Crystals of space group Amm2: calculated minimum direct gaps

For 7 crystals of space group Amm2, we calculated the minimum direct gaps with MS2, using VASP, and collect the results in the following table. The crystal structures used here had been relaxed beforehand with PBE. The mean atomic mass is given for reference. It depends only on the formula and was not computed.

```
crystal    mean atomic mass (u)  minimum direct gap (eV)
Sr2HfTiO6                 49.76                      3.5
KHf2BiO6                  70.11                      3.9
Ta2NbVO10                 47.55                      2.1
TiGeO3                    33.70                      2.6
ZrGeO3                    42.37                      3.1
GeSnO3                    47.87                      2.5
HfGeO3                    59.82                      3.2
```

In most cases, a higher mean atomic mass goes together with a larger minimum direct gap. Ta2NbVO10 is an exception to this trend: its mean atomic mass is higher than that of TiGeO3 (47.55 u against 33.70 u), yet its minimum direct gap is smaller (2.1 eV against 2.6 eV). The comparison of GeSnO3 with ZrGeO3 gives a further counterexample. The mean atomic mass is higher for GeSnO3 (47.87 u) than for ZrGeO3 (42.37 u), while the minimum direct gap is smaller for GeSnO3 (2.5 eV) than for ZrGeO3 (3.1 eV). The 3 crystals that contain hafnium have a mean minimum direct gap of 3.5 eV, compared with 2.6 eV for the remaining crystals. The largest minimum direct gap in the table belongs to KHf2BiO6, with 3.9 eV, and the smallest minimum direct gap to Ta2NbVO10, with 2.1 eV.